### Crystals that contain aluminium and their formation energy and mean nearest-neighbour distance

We calculated the formation energy and mean nearest-neighbour distance of 7 crystals that contain aluminium with rSCAN. The runs were done in VASP 6.6.1. The table shows the results.

```json
[
  {"crystal": "AlGaInP3", "structure": "P3m1", "formation energy (eV/atom)": -0.52, "mean nearest-neighbour distance (Å)": 2.393},
  {"crystal": "AlGaInAs3", "structure": "P3m1", "formation energy (eV/atom)": -0.47, "mean nearest-neighbour distance (Å)": 2.486},
  {"crystal": "AlGaInSb3", "structure": "P3m1", "formation energy (eV/atom)": -0.23, "mean nearest-neighbour distance (Å)": 2.696},
  {"crystal": "Al2Ru", "structure": "antifluorite", "formation energy (eV/atom)": -0.37, "mean nearest-neighbour distance (Å)": 2.522},
  {"crystal": "AlGaSbAs", "structure": "P3m1", "formation energy (eV/atom)": -0.32, "mean nearest-neighbour distance (Å)": 2.522},
  {"crystal": "AlCu3", "structure": "P4/mmm", "formation energy (eV/atom)": -0.18, "mean nearest-neighbour distance (Å)": 2.556},
  {"crystal": "AlGaBiSb", "structure": "Pmm2", "formation energy (eV/atom)": -0.12, "mean nearest-neighbour distance (Å)": 2.702}
]
```

The mean nearest-neighbour distance and the formation energy tend to rise together. A larger mean nearest-neighbour distance mostly goes with a higher formation energy. Compare AlGaInSb3 and AlCu3. AlGaInSb3 has a larger mean nearest-neighbour distance, 2.696 Å against 2.556 Å. Yet its formation energy is lower, -0.23 eV/atom against -0.18 eV/atom.

The largest value of the mean nearest-neighbour distance is 2.702 Å, for AlGaBiSb. The smallest is 2.393 Å, for AlGaInP3. Consider AlGaInP3 2.393 Å, AlGaInAs3 2.486 Å, AlGaInSb3 2.696 Å. One element goes down a group from each crystal to the next. The mean nearest-neighbour distance rises every time.